**Crystals that contain iodine: computed formation energy, density and volume per atom**

For 13 crystals that contain iodine, the formation energy, density and volume per atom were computed with MACE-MPA-0 in MACE 0.3.16. The table shows them.

\begin{tabular}{lrrrr}
\hline
crystal & structure & formation energy (eV/atom) & density (g/cm³) & volume per atom (Å³) \\
\hline
BaSr3I4O2 & Cm & -2.32 & 4.6 & 33.99 \\
Sr2I2O & Ibam & -2.31 & 4.5 & 32.94 \\
CsCaIBr2 & Pmma & -2.02 & 3.7 & 41.61 \\
Sr2SI2 & Ibam & -1.90 & 3.8 & 40.18 \\
Li12I2BrCl9 & C2/m & -1.76 & 2.6 & 19.26 \\
Cs2LiAlI6 & P4/mmm & -1.20 & 4.2 & 41.93 \\
ThPbI6 & P-31c & -1.18 & 5.2 & 48.09 \\
Rb2TeI6 & Fm-3m & -0.94 & 4.1 & 47.40 \\
KLiSn4I10 & I422 & -0.81 & 4.7 & 39.90 \\
La3In4I & I4/mcm & -0.73 & 6.9 & 30.21 \\
InPbI3 & Cmcm & -0.73 & 5.4 & 43.33 \\
AgI & rock salt & -0.31 & 6.7 & 29.28 \\
Ni3Sn2IN & R3m & 0.04 & 7.6 & 17.38 \\
\hline
\end{tabular}

The density ranges from 2.6 g/cm³ for Li12I2BrCl9 to 7.6 g/cm³ for Ni3Sn2IN. As a tendency, a higher formation energy goes with a higher density.

An exception is Li12I2BrCl9: its formation energy is higher than that of BaSr3I4O2 (−1.76 eV/atom against −2.32 eV/atom), yet its density is lower (2.6 g/cm³ against 4.6 g/cm³). The same kind of exception occurs for Sr2SI2 and Sr2I2O. Although Sr2SI2 has the higher formation energy of the two (−1.90 eV/atom against −2.31 eV/atom), its density is lower: 3.8 g/cm³ against 4.5 g/cm³. The 3 crystals that contain lithium have a mean density of 3.8 g/cm³. For the others the mean is 5.2 g/cm³.